The following values of shear modulus, bulk modulus and transverse speed of sound were computed for 14 crystals that contain scandium. All calculations were performed with SevenNet-l3i5+D3(BJ) in SevenNet 0.13.0.

| crystal | shear modulus (GPa) | bulk modulus (GPa) | transverse speed of sound (km/s) |
|---|---|---|---|
| YSc4N5 (C2/m) | 135.6 | 192.82 | 5.35 |
| Sc4AlN5 (R-3m) | 127.4 | 212.31 | 5.42 |
| Sc4InN5 (C2/m) | 124.1 | 202.75 | 4.86 |
| Sc2GaInO6 (R3) | 69.6 | 179.01 | 3.62 |
| ScGa2InO6 (R3) | 69.5 | 167.06 | 3.42 |
| ScIn3O6 (R-3) | 63.0 | 161.06 | 3.15 |
| ScIn3O6 (R3) | 62.4 | 162.55 | 3.14 |
| MgSc2PbO6 (Imm2) | 61.1 | 137.55 | 3.29 |
| Y2ScInO6 (R3) | 61.0 | 148.62 | 3.37 |
| ScAlCu2O4 (P2/m) | 54.7 | 158.73 | 3.37 |
| ScAlCu2O4 (C2/m) | 53.7 | 155.66 | 3.34 |
| ScAlCu2O4 (P-3m1) | 50.5 | 155.95 | 3.23 |
| LiScSe2 (I4_1/amd) | 35.1 | 61.28 | 2.82 |
| ScVPb2O6 (Amm2) | 27.9 | 84.77 | 1.94 |

At one end of the range lies Sc4AlN5, whose bulk modulus of 212.31 GPa is the highest in the table. At the other end lies LiScSe2, with 61.28 GPa. If the crystals are compared pairwise, the one with the higher bulk modulus mostly also has the higher shear modulus. An exception to this is found in ScAlCu2O4 (P-3m1) and MgSc2PbO6. The bulk modulus of ScAlCu2O4 (P-3m1) is higher (155.95 GPa against 137.55 GPa), yet its shear modulus is lower, at 50.5 GPa compared with 61.1 GPa. The table may be divided into the 3 crystals that contain nitrogen and the others. The mean bulk modulus is 202.63 GPa in the first group and 142.93 GPa in the second.